## Mean nearest-neighbour distance and density of states near the Fermi level in single layers

Calculations with vdW-DF-C09 in SIESTA provide the mean nearest-neighbour distance and density of states near the Fermi level of the 15 single layers compiled below.

```
crystal   mean nearest-neighbour distance (Å)  DOS within 0.2 eV of the Fermi level (states/eV per atom)
Zr3SnS8                                2.5674                                                       0.07
VWMoS6                                 2.3804                                                       0.46
NbWMoS6                                2.4169                                                       0.38
TaWMoS6                                2.4180                                                       0.35
Mo3SnTe8                               2.8033                                                       0.46
SrZrTe6                                3.0946                                                       0.37
Mo3SnS8                                2.4198                                                       0.45
LuVS6                                  2.2933                                                       0.29
TaSnSe4                                2.6277                                                       0.44
TaSeS                                  2.5153                                                       0.81
HfTeS                                  2.6500                                                       0.22
TaS2                                   2.4710                                                       0.76
Mo3SnSe8                               2.6006                                                       0.34
VBiC2                                  2.1034                                                       0.48
VBrClO                                 2.1220                                                       0.44
```

The table reveals no consistent connection between density of states near the Fermi level and mean nearest-neighbour distance. With 0.81 states/eV per atom, TaSeS shows the highest density of states near the Fermi level of the crystals listed, whereas Zr3SnS8 shows the lowest density of states near the Fermi level, 0.07 states/eV per atom.